For 16 point defects in crystals that contain tin, the following table gives the maximum atomic spin moment and maximum gap near the Fermi level. These values come from calculations with HSE06@PBE, carried out in GPAW 26.7.0. Before these calculations, the crystal structures had been relaxed with a different method, namely PBE.

| crystal | crystal structure | defect | max. spin moment of an atom (μB) | max. gap near the Fermi level (eV) |
|---|---|---|---|---|
| SnSiO4 | Cmmm | 6.25% N, +3% biaxial strain in the (010) plane | 0.31 | 2.913 |
| Si4GeSnN8 | Pm | N-on-Si antisite (site 4 of 4), cell of 28 atoms | 0.20 | 1.588 |
| HfSnS4 | I-4 | Mo-doped, cell of 30 atoms | 1.29 | 1.358 |
| SnF2 | P4_12_12 | In-doped, cell of 24 atoms | 0.29 | 1.565 |
| SnPS3 | – | Ga-doped, sheet, cell of 30 atoms | 0.22 | 0.781 |
| Rb2SnF6 | P-3 | F vacancy, cell of 26 atoms | 0.26 | 4.097 |
| GeSnO4 | Cmmm | F interstitial, cell of 25 atoms | 0.43 | 2.711 |
| Al2Ga2SnO8 | C2/m | 6.25% P | 0.30 | 1.923 |
| CsTlSnF6 | P3m1 | F interstitial, cell of 28 atoms | 0.29 | 3.345 |
| SnO2 | Cmmm | 6.25% P, −2.4% biaxial strain in the (110) plane | 0.33 | 1.259 |
| Na6Sn2S7 | C2/c | Nb-doped, cell of 30 atoms | 0.44 | 2.417 |
| Si3SnO8 | Immm | Ag-doped, cell of 48 atoms | 0.40 | 2.949 |
| Ba2ZrSnO6 | P4/mmm | F interstitial, cell of 31 atoms | 0.33 | 3.097 |
| Al2SnPbO6 | R3 | 8.33% P | 0.24 | 0.812 |
| GeSn2N4 | Pm | C-doped, cell of 28 atoms | 0.25 | 1.409 |
| LiSnCl3 | R3c | Mg-doped, cell of 30 atoms | 0.24 | 2.651 |

Of all the crystals in the table, Mo-doped HfSnS4 has the largest maximum atomic spin moment, at 1.29 μB, whereas the N-on-Si antisite in Si4GeSnN8 has the smallest maximum atomic spin moment, at 0.20 μB. The maximum atomic spin moment does not appear to follow the maximum gap near the Fermi level in any clear way for these crystals. Averaged over the 3 crystals that contain sulfur, the maximum atomic spin moment comes to 0.65 μB. The remaining crystals give a mean of 0.30 μB.